### Crystals of four elements compared by density, longitudinal speed of sound, shear modulus and effective hole mass

This table holds 7 crystals of four elements. Each row gives the density, longitudinal speed of sound, shear modulus and effective hole mass, calculated with PBEsol in the unnamed code.

```
crystal,structure,density (g/cm³),longitudinal speed of sound (km/s),shear modulus (GPa),hole mass (mₑ)
Ti4Pt4SiGe3,P-43m,9.8,5.13,66.7,0.67
GdY3Sc4O12,Pm,5.5,7.30,85.8,0.98
Zn2Cd4Te3S3,C2,5.4,3.78,18.4,0.18
PtSn3SeS7,R3m,5.1,3.91,27.6,0.87
MgSnPbBr6,P312,4.9,3.10,11.0,0.53
Mg2CdSeS2,Cmc2_1,3.5,4.72,16.5,0.67
LaSc2S4Br,P4/mmm,3.2,4.95,15.3,0.61
```

The density ranges from 3.2 g/cm³ for LaSc2S4Br to 9.8 g/cm³ for Ti4Pt4SiGe3. The shear modulus and the density tend to rise together. A higher shear modulus usually goes with a higher density.

An exception is GdY3Sc4O12 against Ti4Pt4SiGe3: GdY3Sc4O12 has the higher shear modulus of the two (85.8 GPa against 66.7 GPa), yet its density of 5.5 g/cm³ is lower than that of Ti4Pt4SiGe3 (9.8 g/cm³). The mean density is 4.3 g/cm³ for the 4 crystals that contain sulfur and 6.7 g/cm³ for all others.